Computed formation energy, elastic constant C11 and elastic constant C12 for a set of crystals of space group P6_3/mmc

Values of formation energy, elastic constant C11 and elastic constant C12 are given for 13 crystals of space group P6_3/mmc. They were obtained from PBEsol calculations run in GPAW.

| crystal | formation energy (eV/atom) | C11 (GPa) | C12 (GPa) |
|---|---|---|---|
| YGaO3 | −2.796 | 266 | 130.43 |
| CsZnBr3 | −1.397 | 28 | 9.83 |
| RbZnBr3 | −1.348 | 31 | 11.34 |
| Cs2Se | −1.051 | 32 | 22.82 |
| Cs2S | −1.014 | 35 | 27.08 |
| Cs2Te | −1.003 | 28 | 18.23 |
| BaLiAs | −0.983 | 82 | 16.79 |
| TiNb2AlC2 | −0.735 | 370 | 109.14 |
| Li3P | −0.697 | 101 | 22.68 |
| TiBeSi | −0.583 | 316 | 72.29 |
| Ta2Al3Ir | −0.556 | 335 | 112.92 |
| Ta2Al3Rh | −0.546 | 321 | 100.93 |
| Ti3Ga | −0.349 | 195 | 109.63 |

Down the group, the elastic constant C11 decreases at each step: Cs2S 35 GPa, Cs2Se 32 GPa, Cs2Te 28 GPa. A higher elastic constant C11 mostly goes with a higher elastic constant C12 in these crystals. A deviation: TiNb2AlC2 has elastic constant C11 370 GPa and elastic constant C12 109.14 GPa, while YGaO3 has elastic constant C11 266 GPa and elastic constant C12 130.43 GPa. Although the elastic constant C11 of TiNb2AlC2 is higher, its elastic constant C12 is lower. The tendency also fails for BaLiAs relative to Cs2Se. With a higher elastic constant C11 (82 GPa against 32 GPa), BaLiAs has an elastic constant C12 of 16.79 GPa, which is lower than the 22.82 GPa of Cs2Se. For the 3 members that contain aluminium, the mean elastic constant C11 is 342 GPa. For all other members it is 111 GPa.